# Log entry, crystals that contain lead: shear modulus, maximum zone-centre phonon frequency without LO shift, mean nearest-neighbour distance and density

This table holds the shear modulus, maximum zone-centre phonon frequency without LO shift, mean nearest-neighbour distance and density for 12 crystals that contain lead. None of it is measured: the numbers were computed with LDA, using CP2K.

```
crystal                    shear modulus (GPa)  max. phonon at Γ, no LO shift (cm⁻¹)  mean nearest-neighbour distance (Å)  density (g/cm³)
YPb3 (Cu3Au type)                           14                                   129                               3.3436           11.160
SnPb3Te3Se (P4/mmm)                         32                                   120                               3.0685            8.202
SnPb2Te2S (P-3m1)                           33                                   184                               3.0240            7.864
GePb2 (fluorite)                             4                                   112                               3.0222            9.515
Pb4TeSe2S (Pmmm)                            33                                   180                               2.9696            8.618
Pb2SeS (R-3m)                               36                                   193                               2.9351            8.468
Pb3SeS2 (I4/mmm)                            36                                   190                               2.9002            8.351
HgPb3Te3S (Pmm2)                            22                                   222                               2.8304            8.534
Ge5Pb (I-4m2)                               40                                   266                               2.4793            6.526
ZnPbAsP (P3m1)                              26                                   300                               2.4541            6.618
CaPbO3 (R-3)                                53                                   557                               2.1432            7.123
PbTiO3 (cubic perovskite)                  106                                   518                               2.1026            8.592
```

Of all the entries, PbTiO3 has the highest shear modulus, at 106 GPa, and GePb2 has the lowest, at 4 GPa. The shear modulus and the maximum zone-centre phonon frequency without LO shift mostly rise together here, with a few crystals out of step. Take Pb3SeS2 (shear modulus 36 GPa, maximum zone-centre phonon frequency without LO shift 190 cm⁻¹) and ZnPbAsP (shear modulus 26 GPa, maximum zone-centre phonon frequency without LO shift 300 cm⁻¹). The first has the higher shear modulus, but its maximum zone-centre phonon frequency without LO shift is lower, which goes against the trend.